# Density, volume per atom and minimum direct gap across crystals of space group P-6m2, calculated values

I ran PBE+D3(BJ) calculations in the unnamed plane-wave code for 9 crystals of space group P-6m2 and collected their density, volume per atom and minimum direct gap in the table below. I derived the mean atomic mass from each formula. It is not an output of the calculations.

```
crystal	mean atomic mass (u)	density (g/cm³)	volume per atom (Å³)	minimum direct gap (eV)
AlB7N8	13.4	2.242	9.9	2.75
AlB5N6	13.8	2.236	10.2	2.66
AlB3N4	14.4	2.316	10.3	3.52
AlBN2	16.5	2.241	12.2	2.36
AlBPN	20.7	2.440	14.1	0.47
BP	20.9	2.246	15.4	0.73
CrMoS4	46.0	4.641	16.5	0.73
GaSe	74.3	5.050	24.4	0.80
GaInSe2	85.6	5.279	26.9	0.48
```

The minimum direct gap ranges from 0.47 eV for AlBPN to 3.52 eV for AlB3N4. The data show an inverse link between minimum direct gap and mean atomic mass, although some crystals may not follow it. An example against the trend: GaSe has a larger minimum direct gap than AlBPN, 0.80 eV compared with 0.47 eV, and still a higher mean atomic mass, 74.3 u compared with 20.7 u. The 5 crystals that contain aluminium have a mean minimum direct gap of 2.35 eV. For the others the mean is 0.69 eV.